# Crystals with the rutile structure that contain oxygen: band gaps

Table 1 lists the band gaps of 8 crystals with the rutile structure that contain oxygen, calculated at the AM05 level with Quantum ESPRESSO. The crystal structures used here had previously been relaxed with PBEsol. Unlike the other columns, the mean atomic mass is obtained from the formula rather than from the calculations.

```
crystal  mean atomic mass (u)  band gap (eV)
RuO2                       44           0.00
TiO2                       27           1.87
SnO2                       50           0.86
NbO2                       42           0.00
HfO2                       70           3.95
VO2                        28           0.00
GeO2                       35           1.41
WO2                        72           0.00
```

In the present data, band gap and mean atomic mass vary largely independently of each other.